## Calculated maximum atomic spin moment and gap between filled and empty levels across point defects in crystals that contain aluminium

VASP 6.6.1 was used to compute the maximum atomic spin moment and gap between filled and empty levels of 7 point defects in crystals that contain aluminium with mBJ. The table collects the results. A separate method, r2SCAN, was used earlier to relax the crystal structures.

| crystal | crystal structure | defect | max. spin moment of an atom (μB) | gap between filled and empty levels (eV) |
|---|---|---|---|---|
| AlAs | zinc blende | Al-on-As antisite, cell of 54 atoms | 0.170 | 0.00 |
| AlGa3O6 | R3 | 16.7% Ge | 0.466 | 0.21 |
| ScAlO3 | R3c | 25% Pb | 0.220 | 0.73 |
| Al5BN6 | R3 | Ge-doped, cell of 48 atoms | 0.261 | 0.91 |
| Al5GaN6 | R3 | 4.17% C | 0.340 | 1.92 |
| NbAlO4 | C2/m | 25% Sn | 0.777 | 3.89 |
| Al2O3 | R-3 | N-doped, cell of 40 atoms | 0.579 | 4.16 |

- Crystals with a larger maximum atomic spin moment mostly have a larger gap between filled and empty levels as well. The rule is not strict, though.
- AlGa3O6 with 16.7% Ge and Ge-doped Al5BN6 go against the trend. The maximum atomic spin moment is 0.466 μB for AlGa3O6 with 16.7% Ge and 0.261 μB for Ge-doped Al5BN6. But the gap between filled and empty levels is 0.21 eV for AlGa3O6 with 16.7% Ge and 0.91 eV for Ge-doped Al5BN6, so it is smaller for AlGa3O6 with 16.7% Ge.
- At the top for gap between filled and empty levels stands N-doped Al2O3, with 4.16 eV. At the bottom stands the Al-on-As antisite in AlAs, with 0.00 eV.